# Formation energy, maximum atomic spin moment and volume per atom of crystals that contain chromium

We used VASP 6.6.1 with PBE to calculate the formation energy, maximum atomic spin moment and volume per atom of 11 crystals that contain chromium. The table shows the values. The column for mean atomic mass is derived from the formula alone.

| crystal | structure | mean atomic mass (u) | formation energy (eV/atom) | max. spin moment of an atom (μB) | volume per atom (Å³) |
|---|---|---|---|---|---|
| CrFeO3 | R-3 | 31.17 | −1.638 | 3.8 | 10.02 |
| Cr2PCl | P-4m2 | 42.60 | −0.016 | 3.7 | 21.55 |
| Cr5Tl2Sn | F222 | 98.43 | 0.542 | 3.2 | 18.50 |
| VCr2AlO6 | R3 | 27.79 | −2.267 | 2.9 | 9.75 |
| NaCrP2S7 | C2 | 32.85 | −0.496 | 2.8 | 24.91 |
| Cr2PtP | C2 | 82.51 | −0.306 | 1.9 | 13.12 |
| LaCrP3 | P6_3/mmc | 56.77 | −0.646 | 1.4 | 17.68 |
| Cr10Ge6B | P-31m | 56.86 | −0.037 | 1.3 | 12.60 |
| Cr2MoO9 | P4/mmm | 28.66 | −1.432 | 0.2 | 12.61 |
| TiCrSn | Pnma | 72.86 | −0.004 | 0.1 | 17.23 |
| Cr3Ru3B | Fd-3m | 67.14 | 0.279 | 0.0 | 12.42 |

The formation energy tends to be higher in crystals whose mean atomic mass is higher. For Cr2PtP and Cr2PCl the order is not as expected. Cr2PtP has a higher mean atomic mass (82.51 u against 42.60 u) and a lower formation energy (−0.306 eV/atom against −0.016 eV/atom).

For the 3 crystals that contain oxygen, the mean formation energy is −1.779 eV/atom, against −0.085 eV/atom for the rest. The formation energy ranges from −2.267 eV/atom for VCr2AlO6 to 0.542 eV/atom for Cr5Tl2Sn.